Data for crystals of two elements: calculated transverse speed of sound and minimum direct gap

We calculated the transverse speed of sound and minimum direct gap of 11 crystals of two elements with PW91. The calculations were run in GPAW, and the results are collected in the table below. Unlike the other columns, the mean atomic mass was not calculated but simply taken from the formula.

```
crystal,structure,transverse speed of sound (km/s),minimum direct gap (eV),mean atomic mass (u)
AlAs,zinc blende,3.34,1.8,51
BAs,zinc blende,4.96,3.3,43
CdSe,wurtzite,1.66,0.5,96
AlN,wurtzite,6.16,4.1,20
CdTe,wurtzite,1.56,0.6,120
AlSb,zinc blende,2.67,1.3,74
MgO,rock salt,5.84,4.6,20
AlP,zinc blende,4.53,3.1,29
ZnO,zinc blende,2.73,0.7,41
BN,wurtzite,10.55,8.3,12
InP,zinc blende,2.63,0.4,73
```

The highest transverse speed of sound in the table belongs to BN (10.55 km/s). The lowest transverse speed of sound belongs to CdTe (1.56 km/s). Broadly, the minimum direct gap follows the transverse speed of sound: a higher transverse speed of sound mostly goes with a larger minimum direct gap. InP and CdTe show an exception. The transverse speed of sound is higher for InP (2.63 km/s, against 1.56 km/s for CdTe), yet the minimum direct gap of InP is smaller: 0.4 eV against 0.6 eV. The transverse speed of sound falls at every step along AlP 4.53 km/s, AlAs 3.34 km/s, AlSb 2.67 km/s. In this series one element is replaced by the next one down its group, and nothing else changes.